### Computed minimum direct gaps for a set of crystals of space group C2/m that contain selenium

For 12 crystals of space group C2/m that contain selenium, the minimum direct gaps were calculated with r2SCAN+rVV10 using VASP, and the results are collected in the following table. All structures entering these calculations had previously been relaxed with PBE+D3(BJ). The column for the mean atomic mass requires no calculation, as its values are determined by the chemical formula alone.

```
crystal    minimum direct gap (eV)  mean atomic mass (u)
Bi4Te4SeS                    0.281                   146
Sb2Se3                       0.350                    96
BiSbSe3                      0.358                   114
BiSbTeSe2                    0.421                   123
GeSnSe4                      0.467                    85
HfSn2Se6                     0.773                    99
As2Se3                       0.778                    77
Zr3Se2S4                     1.019                    62
CdSbSe3                      1.034                    94
WMoSe4                       1.331                    99
Mo2Se3S                      1.366                    77
MoSeS                        1.473                    69
```

Sorting the crystals by minimum direct gap reveals a general tendency for the mean atomic mass to be lower where the minimum direct gap is larger. The trend does not hold for every pair. For WMoSe4 the minimum direct gap is 1.331 eV, larger than the 0.467 eV of GeSnSe4, but the mean atomic mass of WMoSe4 is 99 u, which is higher than the 85 u found for GeSnSe4. At 1.473 eV, the minimum direct gap of MoSeS is largest among these crystals, and at 0.281 eV, that of Bi4Te4SeS is smallest.